Calculated values: distance to the site's neighbours and substitution energy of antimony-doped crystals that contain carbon

This table covers 19 antimony-doped crystals that contain carbon. For each it gives distance to the site's neighbours and substitution energy, as calculated with PET-OMat-S using UPET.

```
crystal	crystal structure	defect	mean distance to neighbours (Å)	substitution energy (eV)
Hf2SiC	Pmn2_1	Sb-doped, cell of 32 atoms	2.988	0.1
Si5Ge5C2	Pm	Sb-doped, cell of 48 atoms	2.585	0.2
Si6Ge5C	P3m1	Sb-doped, cell of 36 atoms	2.569	0.9
TaNbC2	P-6m2	Sb-doped, cell of 36 atoms	2.482	3.9
Si4GeC3	Amm2	Sb-doped, cell of 32 atoms	2.398	2.5
TiTaCN	R3m	Sb-doped, cell of 28 atoms	2.304	6.3
SnGeSiC	P3m1	Sb-doped, cell of 36 atoms	2.274	1.0
Si3Ge2SnC2	P3m1	Sb-doped, cell of 32 atoms	2.216	1.2
Si3GeC2	P3m1	Sb-doped, cell of 24 atoms	2.209	1.6
Si5GeSnC5	P3m1	Sb-doped, cell of 36 atoms	2.180	3.4
NbSiC2	P6_3mc	Sb-doped, cell of 32 atoms	2.170	2.7
SiSnC2	P3m1	Sb-doped, cell of 32 atoms	2.170	2.3
SnC	wurtzite	Sb-doped, cell of 36 atoms	2.170	0.8
SiPbC2	P-4m2	Sb-doped, cell of 32 atoms	2.151	-0.9
TiSiC2	R3m	Sb-doped, −1% biaxial strain in the (0001) plane, cell of 64 atoms	2.112	2.1
GeSiC2	P-4m2	Sb-doped, cell of 32 atoms	2.099	2.0
SiC	zinc blende	Sb-doped, cell of 54 atoms	2.075	3.3
SnC7	P-43m	Sb-doped, cell of 32 atoms	1.954	0.1
C	diamond	Sb-doped, +0.5% biaxial strain in the (111) plane, cell of 32 atoms	1.900	12.2
```

The distance to the site's neighbours and the substitution energy show no clear relation here. The distance to the site's neighbours ranges from 1.900 Å for Sb-doped C to 2.988 Å for Sb-doped Hf2SiC. Sb-doped TiTaCN and Sb-doped SnGeSiC nearly match in distance to the site's neighbours, at 2.304 Å and 2.274 Å. They differ clearly in substitution energy, at 6.3 eV and 1.0 eV. Each defect is neutral. Its energy assumes atoms are exchanged with the pure elements.